Calculated effective hole mass and effective electron mass for crystals of three elements

The table lists effective hole mass and effective electron mass for 13 crystals of three elements, calculated with PBE in SIESTA. Before the calculations, each structure was relaxed with r2SCAN.

```
crystal,hole mass (mₑ),electron mass (mₑ)
Si9Ge2Sn (Cm),0.2,0.3
Ag3BiS3 (R3c),0.5,0.4
MgGeO2 (R-3m),0.5,0.5
MgGeN2 (R-3m),0.7,0.4
ScInO3 (R-3c),0.8,0.4
Zr3Ge3N8 (C2),1.0,0.7
AgSbS2 (C2/c),1.1,0.6
LuAlO3 (P6_3/mmc),1.1,0.4
SrMoS4 (I4_1/a),1.3,0.8
AlGaS3 (Cc),1.4,0.4
ZrSiO4 (P2_12_12),1.6,1.0
WSnO4 (Pnna),1.9,2.6
ScNbO4 (Cmmm),2.0,0.8
```

Where the effective electron mass is larger, the effective hole mass is mostly larger as well. One exception is Zr3Ge3N8 compared with AlGaS3: its effective electron mass is larger (0.7 mₑ against 0.4 mₑ), but its effective hole mass is smaller (1.0 mₑ against 1.4 mₑ).

MgGeO2 is a further exception: its effective electron mass is larger than that of LuAlO3 (0.5 mₑ against 0.4 mₑ), yet its effective hole mass is smaller (0.5 mₑ against 1.1 mₑ). WSnO4 has the largest effective electron mass in the table, 2.6 mₑ. The smallest effective electron mass, 0.3 mₑ, belongs to Si9Ge2Sn.